Calculations with SevenNet-l3i5 in SevenNet gave the density and lattice parameter a of the 12 crystals of space group P-43m that contain carbon listed here. The mean atomic mass was not a calculated result. It followed directly from the chemical formula.

```
crystal	mean atomic mass (u)	density (g/cm³)	a (Å)
Si3C5	18.04	3.20	4.217
Mo3SiC4	45.50	6.23	4.594
Ti3SiC4	27.47	3.61	4.660
Si4GeC3	27.63	3.56	4.688
Ti3NbC4	35.57	4.37	4.764
SiSn3C4	54.03	6.10	4.901
Zr3SiC4	43.73	4.74	4.967
Si7C	26.08	2.42	5.233
Si4Ge3C	42.78	3.79	5.311
GeSn4C3	72.94	6.37	5.337
Ge7C	65.05	5.15	5.517
Ge3Sn4C	88.09	5.70	5.900
```

Of the crystals listed, Ge3Sn4C had the largest lattice parameter a, 5.900 Å, and Si3C5 had the smallest lattice parameter a, 4.217 Å. Crystals with a higher mean atomic mass tended to have a larger lattice parameter a as well.

An exception was Mo3SiC4: its mean atomic mass of 45.50 u was higher than the 26.08 u of Si7C, yet its lattice parameter a, 4.594 Å, was smaller than that of Si7C, 5.233 Å. A mean lattice parameter a of 5.351 Å was found for the 5 crystals that contain germanium, compared with 4.762 Å for the remainder.